## Crystals that contain strontium: effective electron mass, effective hole mass and band gap

The table lists the effective electron mass, effective hole mass and band gap of 7 crystals that contain strontium, calculated with PBE in Quantum ESPRESSO. The structures had been relaxed beforehand with a different method, PBEsol.

| crystal | structure | electron mass (mₑ) | hole mass (mₑ) | band gap (eV) |
|---|---|---|---|---|
| Sr3PCl3 | Pm-3m | 0.43 | 0.42 | 1.6 |
| SrCaO2 | Pnma | 0.43 | 1.33 | 3.2 |
| BaSrPdO3 | Imm2 | 0.45 | 2.10 | 0.4 |
| BaSr3F8 | Pm-3m | 0.52 | 2.78 | 6.7 |
| Ba3SrF8 | Pm-3m | 0.66 | 3.24 | 6.6 |
| SrBi2O6 | P-31m | 0.39 | 3.74 | 1.4 |
| SrBiSbO6 | P312 | 0.45 | 3.82 | 1.8 |

At 3.82 mₑ, the effective hole mass of SrBiSbO6 is the largest. At 0.42 mₑ, that of Sr3PCl3 is the smallest. In this table, effective hole mass and effective electron mass show no clear relation.